**Calculated net spin moment per atom and density of states near the Fermi level of films with (110) faces**

In this example we look at 8 films with (110) faces. For each of them the table gives the net spin moment per atom and density of states near the Fermi level, all calculated with LDA using SIESTA 5.4.2. Before these calculations, the crystal structures had already been relaxed with a different method, PBE.

```json
[
  {"crystal": "Mn2RuSi(110)", "crystal structure": "F-43m", "film": "4.1 Å", "net moment per atom (μB)": 2.02, "DOS within 0.2 eV of the Fermi level (states/eV per atom)": 0.92},
  {"crystal": "FeNi(110)", "crystal structure": "P4/nmm", "film": "3.5 Å", "net moment per atom (μB)": 1.81, "DOS within 0.2 eV of the Fermi level (states/eV per atom)": 1.34},
  {"crystal": "MnAlAu2(110)", "crystal structure": "Heusler", "film": "6.8 Å", "net moment per atom (μB)": 1.04, "DOS within 0.2 eV of the Fermi level (states/eV per atom)": 0.50},
  {"crystal": "Ni2AuIr(110)", "crystal structure": "Pmmm", "film": "8.7 Å", "net moment per atom (μB)": 0.21, "DOS within 0.2 eV of the Fermi level (states/eV per atom)": 1.72},
  {"crystal": "Ni2CuIr(110)", "crystal structure": "Pmmm", "film": "8.5 Å", "net moment per atom (μB)": 0.18, "DOS within 0.2 eV of the Fermi level (states/eV per atom)": 1.68},
  {"crystal": "Ta2CoMo(110)", "crystal structure": "Heusler", "film": "6.7 Å", "net moment per atom (μB)": 0.05, "DOS within 0.2 eV of the Fermi level (states/eV per atom)": 1.05},
  {"crystal": "Al2CoCu(110)", "crystal structure": "P4/mmm", "film": "12.2 Å", "net moment per atom (μB)": 0.00, "DOS within 0.2 eV of the Fermi level (states/eV per atom)": 0.58},
  {"crystal": "Al2CoPt(110)", "crystal structure": "P4/mmm", "film": "6.4 Å", "net moment per atom (μB)": 0.00, "DOS within 0.2 eV of the Fermi level (states/eV per atom)": 0.54}
]
```

Reading down the column, we find that the density of states near the Fermi level is highest for Ni2AuIr(110), at 1.72 states/eV per atom, and lowest for MnAlAu2(110), at 0.50 states/eV per atom. It is worth checking whether the density of states near the Fermi level and the net spin moment per atom are related, but in this table there is no clear connection between them. Among the crystals listed, 3 contain nickel. Their density of states near the Fermi level averages 1.58 states/eV per atom, compared with 0.72 states/eV per atom for the others.